How chromium-doped crystals compare in maximum atomic spin moment and density of states near the Fermi level

Here are 11 chromium-doped crystals with their maximum atomic spin moment and density of states near the Fermi level. Every value comes from a PBEsol calculation run in the unnamed plane-wave code.

| crystal | crystal structure | defect | max. spin moment of an atom (μB) | DOS within 0.4 eV of the Fermi level (states/eV per atom) |
|---|---|---|---|---|
| IrO2 | P4_2/mnm | Cr-doped, cell of 24 atoms | 1.748 | 0.44 |
| TiAs | NiAs type | Cr-doped, −0.8% biaxial strain in the (0001) plane, cell of 36 atoms | 2.181 | 0.77 |
| RuO2 | Pa-3 | Cr-doped, cell of 24 atoms | 1.830 | 0.57 |
| Mg2VO4 | spinel | Cr-doped, cell of 28 atoms | 1.727 | 0.36 |
| MnPd | CsCl type | Cr-doped, cell of 32 atoms | 3.866 | 0.67 |
| TaNbC2 | C2/m | Cr-doped, cell of 32 atoms | 1.585 | 0.35 |
| HfNb3Mo2N6 | P3m1 | Cr-doped, cell of 48 atoms | 1.934 | 0.39 |
| Ti | hcp | Cr-doped, cell of 36 atoms | 2.299 | 1.32 |
| MnRu2Sb | Heusler | Cr-doped, cell of 32 atoms | 3.544 | 0.54 |
| AlFe | CsCl type | Cr-doped, cell of 32 atoms | 2.376 | 1.12 |
| WN | WC type | Cr-doped, cell of 36 atoms | 1.765 | 0.50 |

- Look down the table and a trend appears: crystals whose maximum atomic spin moment is larger usually have a density of states near the Fermi level that is higher.
- The trend does not hold for Cr-doped MnPd and Cr-doped Ti. With 3.866 μB against 2.299 μB, Cr-doped MnPd is the one whose maximum atomic spin moment is larger, but its density of states near the Fermi level is lower (0.67 states/eV per atom against 1.32 states/eV per atom).
- Of all the crystals here, Cr-doped MnPd has the largest maximum atomic spin moment (3.866 μB) and Cr-doped TaNbC2 the smallest (1.585 μB).
- On average, the maximum atomic spin moment is 1.768 μB for the 3 crystals that contain oxygen and 2.444 μB for the others.